**Density, effective hole mass and mean nearest-neighbour distance for a set of crystals with the cubic perovskite structure**

I ran PBEsol calculations in the unnamed code for 8 crystals with the cubic perovskite structure. The table gives the resulting density, effective hole mass and mean nearest-neighbour distance for each of them.

| crystal | density (g/cm³) | hole mass (mₑ) | mean nearest-neighbour distance (Å) |
|---|---|---|---|
| YAlO3 | 5.5 | 0.727 | 1.990 |
| LuAlO3 | 8.5 | 0.721 | 1.978 |
| PbTiO3 | 8.4 | 0.414 | 2.122 |
| TiSnO3 | 6.0 | 0.335 | 2.111 |
| CsPbF3 | 5.9 | 0.324 | 2.607 |
| AlSbO3 | 6.3 | 0.264 | 2.014 |
| CsSnF3 | 4.9 | 0.205 | 2.553 |
| CsPbCl3 | 4.2 | 0.176 | 3.042 |

Of all entries, YAlO3 has the largest effective hole mass, at 0.727 mₑ, and CsPbCl3 the smallest, at 0.176 mₑ. On the whole, effective hole mass falls as mean nearest-neighbour distance rises in this table, though not in every case. Compare PbTiO3 with AlSbO3: with mean nearest-neighbour distance values of 2.122 Å and 2.014 Å, the mean nearest-neighbour distance of PbTiO3 is larger. Its effective hole mass, however, is larger, at 0.414 mₑ against 0.264 mₑ. If I take only the 3 crystals that contain aluminium, the mean effective hole mass is 0.571 mₑ. Without them it is 0.291 mₑ.